Table 1 gives calculated values of maximum zone-centre phonon frequency without LO shift and minimum optical phonon frequency for 13 crystals of space group P2_1/c. The calculations used PBEsol and were run in VASP. The mean atomic mass requires no calculation beyond the formula of each crystal.

| crystal | max. phonon at Γ, no LO shift (cm⁻¹) | min. optical phonon at Γ (cm⁻¹) | mean atomic mass (u) |
|---|---|---|---|
| NaCO2 | 1642 | 56 | 16.75 |
| Zn3N2O8 | 996 | -53 | 27.09 |
| Na2Be2O3 | 822 | 98 | 16.00 |
| TiGeO4 | 795 | 50 | 30.75 |
| ZnGeN2 | 765 | 99 | 41.51 |
| ZrO2 | 738 | 106 | 41.07 |
| NbAlO4 | 730 | -267 | 30.65 |
| La2CdSnO6 | 599 | 23 | 60.49 |
| RuP4 | 513 | 186 | 44.99 |
| CdP4 | 469 | 31 | 47.26 |
| ZrS2 | 395 | 78 | 51.78 |
| Ca2ZrSnS6 | 364 | 37 | 48.25 |
| ZrSe2 | 247 | 51 | 83.06 |

The maximum zone-centre phonon frequency without LO shift ranges from 247 cm⁻¹ for ZrSe2 to 1642 cm⁻¹ for NaCO2. Crystals with a higher maximum zone-centre phonon frequency without LO shift tend to have a lower mean atomic mass. The trend does not hold for ZnGeN2 relative to NbAlO4. The maximum zone-centre phonon frequency without LO shift is higher for ZnGeN2 (765 cm⁻¹) than for NbAlO4 (730 cm⁻¹). The mean atomic mass of ZnGeN2 (41.51 u) is nonetheless higher than that of NbAlO4 (30.65 u). In the series ZrO2 738 cm⁻¹, ZrS2 395 cm⁻¹, ZrSe2 247 cm⁻¹, one element moves down a group while the rest stays fixed. The maximum zone-centre phonon frequency without LO shift falls at every step. The 7 crystals that contain oxygen have a mean maximum zone-centre phonon frequency without LO shift of 903 cm⁻¹. The remaining crystals average 459 cm⁻¹. A structure with an imaginary phonon frequency is not stable in its present form. In the table, such frequencies appear as negative values.